For 10 crystals that contain tellurium I have computed the volume per atom, Poisson's ratio and elastic constant C13 with optB88-vdW, using SIESTA. The results are collected in the table below.

| crystal | volume per atom (Å³) | Poisson's ratio | C13 (GPa) |
|---|---|---|---|
| HgTe (wurtzite) | 36.6 | 0.398 | 32.2 |
| CdTe (wurtzite) | 36.5 | 0.377 | 27.3 |
| Mg5TeSe2S2 (I-4m2) | 26.9 | 0.347 | 39.6 |
| ZnTe (R3m) | 29.1 | 0.321 | 32.3 |
| HgTe (P3_121) | 31.6 | 0.293 | 31.3 |
| Sc4GeTe7 (P-3m1) | 29.9 | 0.257 | 25.8 |
| TaTe4 (P4/mcc) | 31.2 | 0.239 | 13.3 |
| MoTe2 (P6_3/mmc) | 26.5 | 0.239 | 6.8 |
| WTe2 (P6_3/mmc) | 26.5 | 0.233 | 24.0 |
| HfTe2 (CdI2 type) | 31.3 | 0.233 | 15.6 |

A higher elastic constant C13 goes, in most cases, with a higher Poisson's ratio. I note an exception in Mg5TeSe2S2 and HgTe (wurtzite). Although Mg5TeSe2S2 has a higher elastic constant C13 (39.6 GPa) than HgTe (wurtzite) (32.2 GPa), its Poisson's ratio of 0.347 is lower than the 0.398 found for HgTe (wurtzite).